The following table gives calculated minimum optical phonon frequency, maximum zone-centre phonon frequency without LO shift and lattice parameter a for 7 crystals of space group Cmme. The calculations used PET-OMAD-S as implemented in UPET. Unlike the other columns, the mean atomic mass derives from the formula rather than from the calculations.

```json
[
  {"crystal": "ZrMoSi4", "min. optical phonon at Γ (cm⁻¹)": 103.1, "mean atomic mass (u)": 49.9, "max. phonon at Γ, no LO shift (cm⁻¹)": 359, "a (Å)": 4.65},
  {"crystal": "NbMoSi4", "min. optical phonon at Γ (cm⁻¹)": 133.6, "mean atomic mass (u)": 50.2, "max. phonon at Γ, no LO shift (cm⁻¹)": 381, "a (Å)": 4.57},
  {"crystal": "CuAgO", "min. optical phonon at Γ (cm⁻¹)": 20.6, "mean atomic mass (u)": 62.5, "max. phonon at Γ, no LO shift (cm⁻¹)": 679, "a (Å)": 5.91},
  {"crystal": "HfMoSi4", "min. optical phonon at Γ (cm⁻¹)": 87.8, "mean atomic mass (u)": 64.5, "max. phonon at Γ, no LO shift (cm⁻¹)": 365, "a (Å)": 4.63},
  {"crystal": "NbWSi4", "min. optical phonon at Γ (cm⁻¹)": 117.1, "mean atomic mass (u)": 64.8, "max. phonon at Γ, no LO shift (cm⁻¹)": 386, "a (Å)": 4.57},
  {"crystal": "WMoSi4", "min. optical phonon at Γ (cm⁻¹)": 131.1, "mean atomic mass (u)": 65.4, "max. phonon at Γ, no LO shift (cm⁻¹)": 421, "a (Å)": 4.52},
  {"crystal": "Hf4CN2", "min. optical phonon at Γ (cm⁻¹)": 65.1, "mean atomic mass (u)": 107.7, "max. phonon at Γ, no LO shift (cm⁻¹)": 631, "a (Å)": 6.42}
]
```

Of all entries, the highest minimum optical phonon frequency belongs to NbMoSi4 (133.6 cm⁻¹) and the lowest minimum optical phonon frequency to CuAgO (20.6 cm⁻¹). In most pairs of crystals, the one whose lattice parameter a is larger has the lower minimum optical phonon frequency. ZrMoSi4 has a larger lattice parameter a than HfMoSi4 (4.65 Å against 4.63 Å), yet its minimum optical phonon frequency is higher, at 103.1 cm⁻¹ against 87.8 cm⁻¹. The lattice parameter a hardly distinguishes NbMoSi4 from HfMoSi4, at 4.57 Å and 4.63 Å, whereas the minimum optical phonon frequency differs clearly: 133.6 cm⁻¹ against 87.8 cm⁻¹.